Table of calculated volume per atom and lattice thermal conductivity at 300 K: crystals of space group I-4m2

For 9 crystals of space group I-4m2, the volume per atom and lattice thermal conductivity at 300 K were calculated with PET-OMAD-S+D3(BJ) using UPET, and the results are given in the table. The column of mean atomic masses is given by the formula of each crystal rather than by the calculations.

| crystal | mean atomic mass (u) | volume per atom (Å³) | lattice thermal conductivity at 300 K (W/(m K)) |
|---|---|---|---|
| ZnCd2Te3 | 112.2 | 30.871 | 4.1 |
| Al2InSb2As | 81.2 | 27.619 | 8.1 |
| Al2GaSb2As | 73.7 | 25.883 | 20.8 |
| ZnCd2Se3 | 87.9 | 25.279 | 4.8 |
| Al2InAs3 | 65.6 | 23.822 | 15.2 |
| Al2GaAs3 | 58.1 | 22.180 | 33.5 |
| ZnCd2S3 | 64.4 | 22.125 | 9.5 |
| Al2BAs3 | 48.3 | 19.097 | 39.9 |
| TiGeO4 | 30.7 | 10.897 | 18.6 |

The highest lattice thermal conductivity at 300 K in the table is found for Al2BAs3 (39.9 W/(m K)), and the lowest lattice thermal conductivity at 300 K for ZnCd2Te3 (4.1 W/(m K)). Across the table, a higher mean atomic mass mostly coincides with a lower lattice thermal conductivity at 300 K. One deviation is seen for Al2GaSb2As compared with ZnCd2S3: the mean atomic mass is higher for Al2GaSb2As (73.7 u) than for ZnCd2S3 (64.4 u), whereas the lattice thermal conductivity at 300 K of Al2GaSb2As (20.8 W/(m K)) is higher than that of ZnCd2S3 (9.5 W/(m K)). When the table is divided into the 3 crystals that contain cadmium and the others, mean lattice thermal conductivities at 300 K of 6.1 W/(m K) and 22.7 W/(m K) are found, respectively. The lattice thermal conductivity at 300 K diminishes monotonically as one element is moved down its group: ZnCd2S3 9.5 W/(m K), ZnCd2Se3 4.8 W/(m K), ZnCd2Te3 4.1 W/(m K).